# Effective electron mass, band gap and volume per atom in a set of crystals of space group Amm2

The table below gives the effective electron mass, band gap and volume per atom of 13 crystals of space group Amm2, calculated with PBEsol in VASP 6.6.1.

```
crystal      electron mass (mₑ)  band gap (eV)  volume per atom (Å³)
PbPN3                       0.3           0.32                14.768
AlGaIn2AsP3                 0.1           0.71                23.331
Ca8Bi3SbO2                  0.2           0.76                25.620
B8SbAsP6                    0.3           0.92                12.473
CsK5S6                      0.5           1.46                31.049
Sc2Al3GaN6                  0.4           1.51                 9.584
Hf2SnPbO6                   0.4           1.67                13.773
ScTaSn2O6                   0.4           2.21                13.616
CaTi2PbO6                   0.8           2.32                11.915
KScTi2O6                    2.0           2.40                11.716
ZnCdSi4O10                  0.4           2.73                10.075
Ba2HfTiO6                   2.4           2.74                13.703
Ba3SrSn2O8                  0.4           2.79                15.875
```

Taken as a whole, the table suggests that a larger effective electron mass usually accompanies a larger band gap. Ba3SrSn2O8 and CaTi2PbO6 illustrate an exception: the band gap of Ba3SrSn2O8 (2.79 eV) is larger than that of CaTi2PbO6 (2.32 eV), but the effective electron mass of Ba3SrSn2O8 (0.4 mₑ) is smaller than that of CaTi2PbO6 (0.8 mₑ). Averaged over the 3 crystals that contain phosphorus, the band gap is 0.65 eV. For the remaining crystals the average is 2.06 eV. The band gap ranges from 0.32 eV for PbPN3 up to 2.79 eV for Ba3SrSn2O8. Ba2HfTiO6 and Ba3SrSn2O8 have almost the same band gap (2.74 eV and 2.79 eV) but a clearly different effective electron mass (2.4 mₑ and 0.4 mₑ). As a rule, PBEsol underestimates band gaps relative to measurement.